Hydrogen interstitials, maximum shift of a host atom and maximum gap near the Fermi level

Computed with r2SCAN (VASP): maximum shift of a host atom and maximum gap near the Fermi level for 12 hydrogen interstitials.

\begin{tabular}{lrrrr}
\hline
crystal & crystal structure & defect & max. shift of a host atom (Å) & max. gap near the Fermi level (eV) \\
\hline
GaInAs2 & Cm & H interstitial, cell of 25 atoms & 0.48 & 0.34 \\
WO3 & ReO3 type & H interstitial, cell of 33 atoms & 0.00 & 0.52 \\
MgHgTeSe & R3m & H interstitial, cell of 29 atoms & 0.57 & 0.94 \\
Bi2SeO2 & I4/mmm & H interstitial, cell of 26 atoms & 0.44 & 0.99 \\
NaYbS2 & R-3m & H interstitial, cell of 29 atoms & 0.12 & 1.17 \\
Rb3CuO2 & P2\_1/c & H interstitial, cell of 25 atoms & 0.41 & 1.21 \\
ThSeO & P4/nmm & H interstitial, cell of 25 atoms & 0.05 & 1.28 \\
YScInN3 & Imm2 & H interstitial, cell of 31 atoms & 0.28 & 1.72 \\
Hf2GeSnO8 & Cmmm & H interstitial, cell of 25 atoms & 0.24 & 2.82 \\
SiGe3O8 & C2/m & H interstitial, cell of 37 atoms & 0.18 & 3.10 \\
ZnSiO3 & R32 & H interstitial, cell of 41 atoms & 0.39 & 3.83 \\
Zr3HfO8 & I-42m & H interstitial, cell of 25 atoms & 0.50 & 4.34 \\
\hline
\end{tabular}

Here the maximum shift of a host atom and the maximum gap near the Fermi level look unrelated.